Calculated maximum shift of a host atom, density of states near the Fermi level and defect formation energy of oxygen interstitials

For each of 19 oxygen interstitials, the table gives maximum shift of a host atom, density of states near the Fermi level and defect formation energy. Values are results of PBE calculations carried out with VASP.

| crystal | crystal structure | defect | max. shift of a host atom (Å) | DOS within 0.4 eV of the Fermi level (states/eV per atom) | defect formation energy (eV) |
|---|---|---|---|---|---|
| KLiTi4O8 | F-43m | O interstitial, cell of 29 atoms | 1.32 | 0.224 | −3.4 |
| Ca3LaSi8 | P-4m2 | O interstitial, cell of 25 atoms | 0.36 | 0.294 | −3.1 |
| Al3Cu2 | P-3m1 | O interstitial, cell of 31 atoms | 0.42 | 0.255 | −2.5 |
| SrHfCu2Sb4 | P4mm | O interstitial, cell of 33 atoms | 0.42 | 0.354 | −1.9 |
| Zn11Cd | Pmm2 | O interstitial, cell of 25 atoms | 1.41 | 0.258 | −1.9 |
| ZrAs | rock salt | O interstitial, cell of 33 atoms | 0.30 | 0.544 | −1.8 |
| In2Au | P4/nmm | O interstitial, cell of 25 atoms | 0.51 | 0.370 | −1.7 |
| NaAg2 | cubic Laves | O interstitial, cell of 25 atoms | 0.21 | 0.277 | −0.8 |
| Nb2CO | P-6m2 | O interstitial, cell of 37 atoms | 0.24 | 0.137 | −0.8 |
| Al3NiCuIr | P4mm | O interstitial, cell of 25 atoms | 0.51 | 0.276 | −0.4 |
| TiCoSi | P-62m | O interstitial, cell of 28 atoms | 0.15 | 0.685 | −0.2 |
| CuS2 | Pa-3 | O interstitial, cell of 25 atoms | 0.47 | 0.457 | −0.1 |
| Zr4C3N | R-3m | O interstitial, cell of 33 atoms | 0.17 | 0.198 | 0.9 |
| CuPt | R-3m | O interstitial, cell of 33 atoms | 0.29 | 0.591 | 1.0 |
| W3Si5Ge | Cm | O interstitial, cell of 28 atoms | 0.32 | 0.197 | 1.2 |
| Ir2P | antifluorite | O interstitial, cell of 25 atoms | 0.05 | 0.390 | 1.8 |
| IrO2 | rutile | O interstitial, cell of 25 atoms | 0.70 | 0.480 | 3.5 |
| Nb2WCN2 | P3m1 | O interstitial, cell of 25 atoms | 0.68 | 0.195 | 3.7 |
| MoN | P6_3mc | O interstitial, cell of 33 atoms | 0.34 | 0.425 | 4.2 |

In this table the maximum shift of a host atom is largest for the O interstitial in Zn11Cd and smallest for the O interstitial in Ir2P, with values of 1.41 Å and 0.05 Å. Sorting the crystals by defect formation energy gives no systematic ordering of the maximum shift of a host atom. For the 3 crystals in the table that contain oxygen, the maximum shift of a host atom averages 0.75 Å. The remaining crystals average 0.41 Å.

Only neutral defects are considered. Atoms are exchanged with the pure elements.